The 7 crystals of space group R3 in the table below are compared by their Debye temperature and formation energy, which were computed with the unnamed plane-wave code at the LDA level.

```
crystal,elastic Debye temperature (K),formation energy (eV/atom)
ScAl2GaO6,764.99,-3.199
ScAlGa2Se6,270.17,-0.816
AlGa2InO6,615.14,-2.386
ScAlGa2O6,685.68,-2.890
YScAl2O6,694.08,-3.548
ScAlGa2S6,394.81,-1.127
Sc2AlInO6,646.99,-3.228
```

- Crystals with a higher Debye temperature tend to have a lower formation energy, although this is a general tendency and not a strict rule.
- Not all crystals fit this pattern, as the case of ScAl2GaO6 and YScAl2O6 shows: the Debye temperature of ScAl2GaO6 is higher (764.99 K against 694.08 K), while its formation energy is higher (-3.199 eV/atom against -3.548 eV/atom).
- Of all the crystals in the table, ScAlGa2Se6 has the highest formation energy at -0.816 eV/atom, while YScAl2O6 has the lowest formation energy at -3.548 eV/atom.